Calculations with SevenNet-l3i5 in SevenNet supplied the maximum zone-centre phonon frequency without LO shift and volume per atom of the 10 crystals that contain strontium shown in the table. The column for mean atomic mass reflects only the formula of each crystal, not any calculated property.

```
crystal      structure  max. phonon at Γ, no LO shift (cm⁻¹)  volume per atom (Å³)  mean atomic mass (u)
SrAu2As2        P4/nmm                                183.91                  22.9                 126.3
SrSn3       Cu3Au type                                125.61                  28.8                 110.9
SrCaCu2Se4      P4/mmm                                194.60                  23.2                  71.3
SrCuBiO3          Cmcm                                425.49                  16.2                  68.0
BaSrZrPbO6       F-43m                                748.01                  15.6                  61.9
Sr2BiSbO6         C2/m                                658.40                  15.3                  60.2
Sr2NbPbO6       P4/mmm                                610.47                  15.2                  57.1
Sr2HfTiO6         Amm2                                740.50                  13.4                  49.8
Sr2ZrSnO6         I4/m                                766.20                  14.1                  48.1
SrZrTi2O6          R32                                546.52                  11.9                  37.1
```

- Sr2ZrSnO6 shows the highest maximum zone-centre phonon frequency without LO shift in the table (766.20 cm⁻¹), while SrSn3 shows the lowest maximum zone-centre phonon frequency without LO shift (125.61 cm⁻¹).
- In most pairs of crystals, the one whose maximum zone-centre phonon frequency without LO shift is higher has the lower mean atomic mass.
- BaSrZrPbO6 has a higher maximum zone-centre phonon frequency without LO shift than SrZrTi2O6 (748.01 cm⁻¹ against 546.52 cm⁻¹), yet its mean atomic mass is higher, at 61.9 u against 37.1 u.